Table of densities of states near the Fermi level for crystals of four elements

Listed below are 10 crystals of four elements with their densities of states near the Fermi level. The values were calculated in FLEUR MaX-R8.1 at the WC level. The crystal structures had been relaxed with PBEsol before these calculations. The mean atomic mass was taken from the formula and was not calculated.

| crystal | structure | mean atomic mass (u) | DOS within 0.2 eV of the Fermi level (states/eV per atom) |
|---|---|---|---|
| TiTaCo2Ru2 | Imm2 | 91.47 | 1.20 |
| TaNbCo5Ru | Pmm2 | 83.70 | 0.98 |
| Ca4Li2ZnCd | R-3m | 44.00 | 0.98 |
| ZrNbMo2Si4 | Pmmm | 61.05 | 0.57 |
| TiMoCN | P4/mmm | 42.46 | 0.51 |
| CaLiAlAu | F-43m | 67.74 | 0.47 |
| HfTi2CN2 | P3m1 | 52.37 | 0.36 |
| ZrHfTiN3 | I4mm | 59.93 | 0.34 |
| Al2Cu2Au3Sn2 | P3m1 | 112.15 | 0.32 |
| ZrHf2C2N | I4mm | 81.04 | 0.20 |

The highest density of states near the Fermi level in the table, 1.20 states/eV per atom, was found for TiTaCo2Ru2. The lowest, 0.20 states/eV per atom, was found for ZrHf2C2N. The density of states near the Fermi level and the mean atomic mass appeared unrelated across the table. Splitting the table into the 3 crystals that contain hafnium and the rest gave mean densities of states near the Fermi level of 0.30 states/eV per atom and 0.72 states/eV per atom.